Crystals of space group P4/mmm that contain molybdenum: c-axis phonon-limited resistivity at 300 K and maximum zone-centre phonon frequency without LO shift

The entries in the table are the c-axis phonon-limited resistivity at 300 K and maximum zone-centre phonon frequency without LO shift of 10 crystals of space group P4/mmm that contain molybdenum, computed with PBEsol in the unnamed plane-wave code.

```
crystal   c-axis phonon-limited resistivity at 300 K (μΩ cm)  max. phonon at Γ, no LO shift (cm⁻¹)
Ti2Al5Mo                                                72.5                                 349.7
Al5RhWMo                                                68.4                                 367.7
PtWMo2                                                  12.0                                 233.7
NbVMo2                                                   4.9                                 283.6
Nb2RuMo                                                 14.0                                 261.9
TaNb2Mo3                                                 5.1                                 255.9
TaW2Mo                                                   4.0                                 234.6
Ti2GaMo                                                 35.8                                 295.8
V3Mo                                                    17.9                                 295.5
Al5RhMo2                                                81.6                                 368.6
```

The c-axis phonon-limited resistivity at 300 K and the maximum zone-centre phonon frequency without LO shift go roughly hand in hand: a higher c-axis phonon-limited resistivity at 300 K usually comes with a higher maximum zone-centre phonon frequency without LO shift. PtWMo2 and NbVMo2 go against this trend. PtWMo2 has the higher c-axis phonon-limited resistivity at 300 K of the two (12.0 μΩ cm against 4.9 μΩ cm), yet its maximum zone-centre phonon frequency without LO shift, 233.7 cm⁻¹, is lower than that of NbVMo2, 283.6 cm⁻¹. The highest c-axis phonon-limited resistivity at 300 K in the table belongs to Al5RhMo2 (81.6 μΩ cm), the lowest to TaW2Mo (4.0 μΩ cm). Averaged over the 3 crystals that contain aluminium, the c-axis phonon-limited resistivity at 300 K is 74.2 μΩ cm. For the remaining crystals the mean is 13.4 μΩ cm.